**Density of states near the Fermi level, work function and energy above the bulk of sheets that contain molybdenum**

Calculated values of the density of states near the Fermi level, work function and energy above the bulk are reported for 13 sheets that contain molybdenum. GPAW 26.7.0 was used throughout, with PBE+D3(BJ) as the method.

| crystal | form | DOS within 0.2 eV of the Fermi level (states/eV per atom) | work function (eV) | energy above the bulk (J/m²) |
|---|---|---|---|---|
| TaMoSe4 | 2 layers | 0.6 | 5.44 | 0.65 |
| ZrMoTe2Se2 | 2 layers | 0.5 | 4.77 | 0.51 |
| TiMoSe4 | 4 layers | 0.6 | 5.57 | 0.60 |
| ZrMo2S6 | single layer | 0.6 | 5.97 | 0.54 |
| NbMo2S6 | single layer | 0.5 | 5.97 | 0.61 |
| VMoS4 | 2 layers | 0.5 | 5.97 | 0.60 |
| MoTe2 | single layer | 0.3 | 4.45 | 0.58 |
| TaWMoS6 | 2 layers | 0.4 | 5.81 | 0.61 |
| HfMoS4 | single layer | 0.5 | 6.16 | 0.51 |
| ZrMoSe4 | 2 layers | 0.6 | 5.64 | 0.59 |
| ReMoS4 | 3 layers | 0.5 | 4.45 | 0.59 |
| NbWMo2S8 | 2 layers | 0.3 | 5.87 | 0.62 |
| NbMoSe2S2 | 2 layers | 0.5 | 5.69 | 0.63 |

The work function does not vary in any systematic way with the density of states near the Fermi level for these crystals. When the crystals are grouped, the 8 that contain sulfur show a mean work function of 5.74 eV, while the remainder show 5.17 eV.